**Table of defect formation energy, maximum shift of a host atom, density of states near the Fermi level and outward shift of the neighbours for point defects in crystals that contain zirconium**

The table lists defect formation energy, maximum shift of a host atom, density of states near the Fermi level and outward shift of the neighbours for 15 point defects in crystals that contain zirconium, calculated at the r2SCAN level with VASP.

```
crystal    crystal structure                                                      defect  defect formation energy (eV)  max. shift of a host atom (Å)  DOS within 0.4 eV of the Fermi level (states/eV per atom)  mean outward shift of neighbours (Å)
Zr3N2                   R-3c                                Zr vacancy, cell of 29 atoms                           1.4                          0.240                                                        0.5                                 0.156
Zr2AlC              P6_3/mmc                                Al vacancy, cell of 31 atoms                           2.5                          0.188                                                        0.4                                −0.003
ZrHfCN                  P3m1                                Hf vacancy, cell of 35 atoms                           6.3                          0.172                                                        0.3                                 0.142
ZrRuP                  P-62m  Ru-on-P antisite (next to 6 Ru and 3 Zr), cell of 27 atoms                           2.1                          0.163                                                        0.5                                 0.039
ZrHfAl4C5                R3m           Hf-on-Al antisite (site 2 of 4), cell of 33 atoms                          −0.5                          0.142                                                        0.1                                 0.093
ZrTi4N5                 C2/m                  Ti vacancy (site 2 of 2), cell of 29 atoms                           2.9                          0.136                                                        0.3                                 0.100
Zr3TaC4                 R-3m                  Zr vacancy (site 2 of 2), cell of 31 atoms                           9.1                          0.100                                                        0.3                                 0.097
ZrHfC2                P4/mmm                                Zr vacancy, cell of 31 atoms                           9.4                          0.100                                                        0.2                                 0.097
Zr4O                   Pm-3m                 Zr vacancy (14-fold site), cell of 39 atoms                           1.0                          0.065                                                        0.8                                 0.018
ZrTiN2                  R-3m                         Zr-on-Ti antisite, cell of 28 atoms                           0.1                          0.053                                                        0.4                                 0.052
ZrHfN2                  R-3m                         Hf-on-Zr antisite, cell of 28 atoms                           0.1                          0.051                                                        0.3                                −0.051
ZrHfTiN3                P2/m                         Hf-on-Zr antisite, cell of 24 atoms                          −0.1                          0.040                                                        0.3                                −0.037
ScZr2InN4                R3m           In-on-Zr antisite (site 1 of 2), cell of 32 atoms                           5.4                          0.037                                                        0.2                                −0.003
Zr2HfAlC4               Pmmm                         Al-on-Hf antisite, cell of 32 atoms                           4.1                          0.025                                                        0.4                                −0.011
Zr6AlSn                 Pm-3                                Sn vacancy, cell of 31 atoms                           4.2                          0.019                                                        1.2                                −0.009
```

Among these crystals, the largest outward shift of the neighbours belongs to the Zr vacancy in Zr3N2 and the smallest outward shift of the neighbours to the Hf-on-Zr antisite in ZrHfN2. In general, the maximum shift of a host atom is larger where the outward shift of the neighbours is larger. The tendency does not hold for the Zr vacancy in Zr3TaC4 and the Al vacancy in Zr2AlC. With a larger outward shift of the neighbours (0.097 Å against −0.003 Å), the Zr vacancy in Zr3TaC4 still has a smaller maximum shift of a host atom (0.100 Å against 0.188 Å). The comparison of the Zr vacancy in ZrHfC2 with the Ru-on-P antisite in ZrRuP gives one more exception. Although the Zr vacancy in ZrHfC2 has the larger outward shift of the neighbours of the two, 0.097 Å against 0.039 Å, its maximum shift of a host atom of 0.100 Å is smaller than the 0.163 Å found for the Ru-on-P antisite in ZrRuP. All defects are in the neutral state. Their energies refer to exchange of atoms with the pure elements.